**Table of Young's modulus and volume per atom for crystals of four elements**

This table holds Young's modulus and volume per atom for 11 crystals of four elements, each obtained from PET-OMAD-S calculations run in UPET.

```
crystal	structure	Young's modulus (GPa)	volume per atom (Å³)
YAl2InN4	C2/m	291.43	10.801
ZrTiTaSi6	P2	241.25	14.771
YAlIn2N4	P2/m	234.99	12.044
HfTa2Si3C6	P3m1	193.90	12.470
Nb2FeRuSb2	P-4m2	180.98	18.095
LaYV2O8	I-4	126.99	12.521
Si9GeSnC	Cm	122.64	19.308
In4B2AsP5	Cm	106.68	20.297
Zn8TeSe3S4	Pm	76.78	21.393
Zn6Te4SeS	P-4m2	67.43	25.467
CsK3I2Cl2	I4/mmm	17.24	40.329
```

Where the Young's modulus is higher, the volume per atom is usually smaller. The trend breaks for ZrTiTaSi6 and HfTa2Si3C6. Although the Young's modulus of ZrTiTaSi6 is higher, at 241.25 GPa against 193.90 GPa, its volume per atom of 14.771 Å³ is larger than the 12.470 Å³ of HfTa2Si3C6. 3 entries contain yttrium. Their Young's modulus averages 217.80 GPa, compared with 125.86 GPa for the others.